# Calculated mean nearest-neighbour distance and elastic constant C33 of crystals of space group I4/m

Calculated values of the mean nearest-neighbour distance and elastic constant C33 are reported here for 10 crystals of space group I4/m. All calculations used PBEsol as implemented in the unnamed plane-wave code.

```
crystal	mean nearest-neighbour distance (Å)	C33 (GPa)
Ta4NbC4	2.131	661
Ti5Se4	2.582	171
Ba4SrO5	2.640	139
CdSn4Se5	2.875	131
Sn4S5	2.687	116
Tl2TeS4	2.586	69
BaPt4Si4	2.499	305
Nb5CN4	2.164	726
Cu4W	2.494	274
Ag4TeSe5	2.714	157
```

In general, the mean nearest-neighbour distance is smaller where the elastic constant C33 is higher, although the trend is not strict. Ag4TeSe5 and Tl2TeS4 run against this tendency. The elastic constant C33 of Ag4TeSe5 is higher (157 GPa against 69 GPa), yet its mean nearest-neighbour distance is larger (2.714 Å against 2.586 Å). Among the crystals listed, Nb5CN4 has the highest elastic constant C33 (726 GPa) and Tl2TeS4 the lowest (69 GPa).